The band gap and surface energy given here for 7 films that contain cadmium were obtained by calculation, with PBEsol as the method and GPAW as the code.

| crystal | crystal structure | film | band gap (eV) | surface energy (J/m²) |
|---|---|---|---|---|
| MnCdCoSi(110) | P4mm | 7.8 Å | 0.00 | 1.7 |
| CdAu(11-20) | R-3m | 10.5 Å | 0.00 | 0.9 |
| CdSnBiSb(11-20) | R3m | 4.7 Å | 0.56 | 0.4 |
| CdGeAsP(11-20) | R3m | 8.1 Å | 0.20 | 0.3 |
| ZnCdHgTe3(010) | Imm2 | 6.7 Å | 1.22 | 0.3 |
| CdHg2S3(11-20) | P3m1 | 4.2 Å | 1.46 | 0.3 |
| Cd2Hg3Te4Se(100) | Imm2 | 4.6 Å | 1.50 | 0.2 |

Across the table, crystals with a larger band gap mostly have a lower surface energy, although the link is not strict. The comparison between CdSnBiSb(11-20) and CdGeAsP(11-20) departs from this pattern, since CdSnBiSb(11-20) has the larger band gap, 0.56 eV against 0.20 eV, while its surface energy is higher, 0.4 J/m² against 0.3 J/m².